**Survey of density and minimum direct gap across crystals that contain selenium**

Listed below are the density and minimum direct gap of 13 crystals that contain selenium, as obtained from calculations at the r2SCAN+D3(BJ) level with VASP 6.6.1.

\begin{tabular}{lrr}
\hline
crystal & density (g/cm³) & minimum direct gap (eV) \\
\hline
ZnHgSe2 (R3m) & 6.876 & 0.25 \\
In5BiSe9 (Cm) & 6.282 & 1.43 \\
WMoSe2S2 (P3m1) & 7.262 & 1.48 \\
Sn3Se5S (P31m) & 5.608 & 1.33 \\
SnSeS (P2/m) & 5.156 & 1.32 \\
GaInTeSe (P-3m1) & 5.437 & 0.38 \\
Bi4Te3Se3 (R3m) & 7.590 & 0.46 \\
WSeS (R3m) & 8.495 & 1.84 \\
GeSnSe3S (P3m1) & 5.364 & 0.79 \\
HgCdSe2 (P-4m2) & 6.778 & 0.16 \\
Mg2Al2Se5 (P-3m1) & 4.004 & 1.90 \\
BiSbSe3 (Cm) & 6.714 & 0.40 \\
GeSnSe2S2 (P3m1) & 4.994 & 0.95 \\
\hline
\end{tabular}

With a minimum direct gap of 1.90 eV, Mg2Al2Se5 stands at the top of the set. HgCdSe2 stands at the bottom, with 0.16 eV. Taken across the table, minimum direct gap and density vary without any evident pattern between them. The mean minimum direct gap is 1.29 eV for the 6 entries that contain sulfur and 0.71 eV for all other entries.